### Results for point defects in crystals that contain nitrogen, change in volume per atom and substitution energy

Below are change in volume per atom and substitution energy for 7 point defects in crystals that contain nitrogen. Every value comes from HSE06 calculations done in the unnamed plane-wave code.

\begin{tabular}{lrrrr}
\hline
crystal & crystal structure & defect & change in volume (\%) & substitution energy (eV) \\
\hline
WN & WC type & Ni-doped, cell of 36 atoms & -0.305 & -1.80 \\
ZnGaNO & Pca2\_1 & As-doped, cell of 32 atoms & 4.728 & 2.25 \\
CuPN2 & I-42d & Se-doped, cell of 40 atoms & 4.947 & 4.34 \\
Hf3N4 & I-43d & Cr-doped, cell of 28 atoms & -0.637 & 4.73 \\
Si2CN4 & Aea2 & Sn-doped, cell of 28 atoms & -2.451 & 4.31 \\
BN & wurtzite & Ga-doped, cell of 72 atoms & 2.333 & 4.84 \\
AgBC4N4 & P-43m & P-doped, cell of 40 atoms & 2.032 & 1.62 \\
\hline
\end{tabular}

For this set, change in volume per atom shows no obvious dependence on substitution energy. Range of change in volume per atom: from -2.451 % for Sn-doped Si2CN4 up to 4.947 % for Se-doped CuPN2. With almost equal substitution energy, 4.34 eV for Se-doped CuPN2 and 4.31 eV for Sn-doped Si2CN4, the two still end up far apart in change in volume per atom, at 4.947 % and -2.451 %. All defects are taken as neutral. Energies refer to atoms exchanged with the pure elements.